Computed values of density and lattice parameter a for crystals with the spinel structure

SevenNet 0.13.0 calculations with SevenNet-0 provided the density and lattice parameter a of the 8 crystals with the spinel structure in the table. The column of mean atomic mass depends only on the formula of each crystal, not on the calculations.

```json
[
  {"crystal": "CuIr2S4", "density (g/cm³)": 7.79, "mean atomic mass (u)": 82, "a (Å)": 9.94},
  {"crystal": "V2CoO4", "density (g/cm³)": 4.77, "mean atomic mass (u)": 32, "a (Å)": 8.55},
  {"crystal": "ZnAl2S4", "density (g/cm³)": 3.20, "mean atomic mass (u)": 35, "a (Å)": 10.09},
  {"crystal": "MnCr2O4", "density (g/cm³)": 4.66, "mean atomic mass (u)": 32, "a (Å)": 8.60},
  {"crystal": "In2CuO4", "density (g/cm³)": 6.47, "mean atomic mass (u)": 51, "a (Å)": 9.02},
  {"crystal": "Ga2CuO4", "density (g/cm³)": 5.89, "mean atomic mass (u)": 38, "a (Å)": 8.44},
  {"crystal": "MgRh2O4", "density (g/cm³)": 6.01, "mean atomic mass (u)": 42, "a (Å)": 8.66},
  {"crystal": "MnAl2O4", "density (g/cm³)": 4.01, "mean atomic mass (u)": 25, "a (Å)": 8.31}
]
```

CuIr2S4 has the highest density in the table, 7.79 g/cm³. The lowest value, 3.20 g/cm³, belongs to ZnAl2S4. Where the density is higher, the mean atomic mass is mostly higher too. Contrary to this tendency, the mean atomic mass of V2CoO4 (32 u) is lower than that of ZnAl2S4 (35 u), even though the density of V2CoO4 (4.77 g/cm³) is higher than that of ZnAl2S4 (3.20 g/cm³). Although its atoms are heavier, ZnAl2S4 is the less dense of the two because they occupy more space, with a volume per atom of 18.4 Å³ against 11.2 Å³ for V2CoO4. The 3 crystals that contain copper have a mean density of 6.72 g/cm³, the others a mean of 4.53 g/cm³.